### Maximum atomic spin moment, effective hole mass and density across a set of crystals that contain chromium

Each row of the table is one of 6 crystals that contain chromium, and the columns give the maximum atomic spin moment, effective hole mass and density. These numbers were not measured but calculated, with rev-vdW-DF2 in VASP.

\begin{tabular}{lrrrr}
\hline
crystal & structure & max. spin moment of an atom (μB) & hole mass (mₑ) & density (g/cm³) \\
\hline
CrClO & Pmmn & 2.831 & 0.84 & 3.6 \\
CrCuP2S6 & C2 & 2.797 & 0.98 & 3.3 \\
Cr3AlCl4O4 & Amm2 & 2.826 & 1.00 & 3.5 \\
Cr2I3Cl3 & Amm2 & 2.922 & 2.13 & 4.1 \\
Cr3InCl4O4 & Fmm2 & 2.850 & 1.21 & 3.9 \\
CrBr3 & R-3 & 2.905 & 2.77 & 4.6 \\
\hline
\end{tabular}

In this table, a higher density mostly comes with a larger maximum atomic spin moment. We should read this as a tendency, since not every pair of crystals follows it. We can see an exception when we compare CrBr3 with Cr2I3Cl3. CrBr3 has the higher density (4.6 g/cm³ against 4.1 g/cm³), and yet its maximum atomic spin moment of 2.905 μB is smaller than the 2.922 μB of Cr2I3Cl3. Among these crystals, the maximum atomic spin moment is largest for Cr2I3Cl3, where it reaches 2.922 μB. It is smallest for CrCuP2S6, at 2.797 μB.